**Computed substitution energy, density of states near the Fermi level and change in volume per atom across molybdenum-doped crystals that contain carbon**

The table below lists the substitution energy, density of states near the Fermi level and change in volume per atom of 6 molybdenum-doped crystals that contain carbon, all calculated with PBEsol in VASP 6.6.1.

| crystal | crystal structure | defect | substitution energy (eV) | DOS within 0.4 eV of the Fermi level (states/eV per atom) | change in volume (%) |
|---|---|---|---|---|---|
| Hf2NbCN2 | P3m1 | Mo-doped, cell of 24 atoms | 3.13 | 0.303 | -0.889 |
| Hf2TiC2N | I4mm | Mo-doped, cell of 30 atoms | 2.69 | 0.227 | -1.139 |
| Hf2Ta3NbC6 | P2/m | Mo-doped, cell of 24 atoms | 1.61 | 0.320 | -0.597 |
| HfNb3C4 | R-3m | Mo-doped, cell of 32 atoms | 1.40 | 0.316 | -0.495 |
| Nb2VCN2 | P-6m2 | Mo-doped, cell of 24 atoms | 0.57 | 0.324 | 1.034 |
| TiCrC2 | R-3m | Mo-doped, cell of 28 atoms | -0.20 | 0.515 | 1.917 |

There is a rough trend that the substitution energy is lower where the change in volume per atom is larger. The trend breaks for Mo-doped Hf2NbCN2 and Mo-doped Hf2TiC2N. Mo-doped Hf2NbCN2 has a change in volume per atom of -0.889 % and Mo-doped Hf2TiC2N one of -1.139 %, yet the substitution energy is 3.13 eV for Mo-doped Hf2NbCN2 and 2.69 eV for Mo-doped Hf2TiC2N, so higher for Mo-doped Hf2NbCN2. Mo-doped TiCrC2 comes out with the largest change in volume per atom, at 1.917 %, while Mo-doped Hf2TiC2N has the smallest change in volume per atom, at -1.139 %. Defects are treated as neutral throughout, and their energies are for atoms exchanged with the pure elements.